**Computed band gaps across crystals that contain oxygen**

We report the band gaps of 7 crystals that contain oxygen, calculated at the PBEsol+U level with VASP 6.6.1. Prior to these calculations, the geometries were relaxed using PBEsol. Mean atomic mass is derived from composition, not from the calculations.

| crystal | mean atomic mass (u) | band gap (eV) |
|---|---|---|
| Ba2CeSnO6 (P4/mmm) | 63 | 2.8 |
| Ga2O3 (R-3c) | 37 | 2.7 |
| V2AsPO8 (I-4) | 28 | 2.5 |
| TiO2 (P4_2/mnm) | 27 | 2.2 |
| MgZn3O4 (P3m1) | 36 | 1.7 |
| TiVO4 (Pmc2_1) | 27 | 1.0 |
| VBO4 (Cmmm) | 21 | 0.2 |

The largest band gap in the table belongs to Ba2CeSnO6 (2.8 eV), the smallest to VBO4 (0.2 eV). Crystals with a larger band gap tend to have a higher mean atomic mass as well.

For V2AsPO8 and MgZn3O4, the trend is reversed: 2.5 eV against 1.7 eV in band gap, but 28 u against 36 u in mean atomic mass, so the mean atomic mass of V2AsPO8 is lower. The 3 crystals that contain vanadium have a mean band gap of 1.2 eV, the others 2.4 eV.